Below are density of states at the Fermi level and Debye temperature of 6 crystals of the Cu3Au type. None of the values is measured. They were computed in the unnamed plane-wave code with PBEsol.

| crystal | DOS at the Fermi level (states/eV per atom) | elastic Debye temperature (K) |
|---|---|---|
| Ti3Ag | 2.21 | 232 |
| Ti3Au | 1.72 | 236 |
| FeNi3 | 0.76 | 534 |
| Ti3Zn | 0.96 | 431 |
| Ni3Pt | 1.72 | 407 |
| MnNi3 | 1.06 | 525 |

The trend is negative. A higher Debye temperature usually comes with a lower density of states at the Fermi level. The trend fails for MnNi3 and Ti3Zn. By Debye temperature, MnNi3 is ahead: 525 K against 431 K. By density of states at the Fermi level, the result is higher for MnNi3: 1.06 states/eV per atom against 0.96 states/eV per atom. Of the crystals listed, 3 contain titanium. On average, their Debye temperature is 300 K. For the others it is 489 K. FeNi3 has the highest Debye temperature in the table: 534 K. Ti3Ag has the lowest: 232 K.